### Poisson's ratio and lattice parameter a across crystals of space group I4/mcm

Here are 12 crystals of space group I4/mcm with their Poisson's ratio and lattice parameter a. These values come from MACE-MPA-0 calculations run in MACE.

```
crystal	Poisson's ratio	a (Å)
Th2InH4	0.27	7.7272
CsInS2	0.27	8.5246
InTlTe2	0.29	8.7317
Ba5Si3	0.30	8.5136
Ca3TiO5	0.31	6.6101
BaCu2B2O6	0.32	9.1613
Ba3GaO5	0.35	7.4189
Th2Cu	0.35	7.3299
Th2Pd	0.36	7.3250
Nb2Ni	0.39	6.2233
NiMo2	0.43	5.9395
Ga2Ge	0.44	6.1912
```

If you take the 3 entries that contain indium, their Poisson's ratio averages 0.28. For the others the average is 0.36. As a rough rule, crystals with a larger lattice parameter a here tend to have a lower Poisson's ratio, though not in every case. Compare BaCu2B2O6 with Th2InH4. Although BaCu2B2O6 has the larger lattice parameter a, 9.1613 Å against 7.7272 Å, its Poisson's ratio of 0.32 is higher than that of Th2InH4, 0.27. We see the same kind of exception with Ba3GaO5 and Ca3TiO5. Although the lattice parameter a of Ba3GaO5 is larger (7.4189 Å against 6.6101 Å), its Poisson's ratio is higher: 0.35 for Ba3GaO5 versus 0.31 for Ca3TiO5.